Table of defect formation energy and outward shift of the neighbours for point defects in crystals that contain rhodium

Below are 8 point defects in crystals that contain rhodium with their defect formation energy and outward shift of the neighbours. I computed every value in the unnamed plane-wave code at the r2SCAN level.

```
crystal      crystal structure                                                                defect  defect formation energy (eV)  mean outward shift of neighbours (Å)
LaRh3B2                 P6/mmm                                   La-on-Rh antisite, cell of 36 atoms                           3.4                                 0.303
ThGaRh                   P-62m           Th-on-Rh antisite (next to 3 Ga and 6 Th), cell of 27 atoms                           4.6                                 0.137
Zr2Rh                   I4/mcm                                   Zr-on-Rh antisite, cell of 24 atoms                           3.9                                 0.096
RhMo                      R-3m  Rh vacancy, −1% biaxial strain in the (0001) plane, cell of 31 atoms                           2.9                                -0.022
Al6CoRh2Ru3               Cmmm                           Al vacancy (14-fold site), cell of 35 atoms                           4.4                                -0.023
RhRu3                    P-6m2                                          Rh vacancy, cell of 35 atoms                           2.4                                -0.026
ScRh                 CsCl type                                          Rh vacancy, cell of 31 atoms                           2.5                                -0.039
Pt5Rh3                  I4/mmm                  Pt vacancy (next to 8 Pt and 4 Rh), cell of 31 atoms                           0.9                                -0.064
```

Most crystals with a larger outward shift of the neighbours also come out with a higher defect formation energy. Against this tendency, the defect formation energy of the La-on-Rh antisite in LaRh3B2 (3.4 eV) is lower than that of the Al vacancy in Al6CoRh2Ru3 (4.4 eV), although the La-on-Rh antisite in LaRh3B2 has a larger outward shift of the neighbours (0.303 Å against -0.023 Å). I find the largest outward shift of the neighbours for the La-on-Rh antisite in LaRh3B2 (0.303 Å) and the smallest outward shift of the neighbours for the Pt vacancy in Pt5Rh3 (-0.064 Å).

I treat every defect as neutral, and the energies are given for exchange of atoms with the pure elements.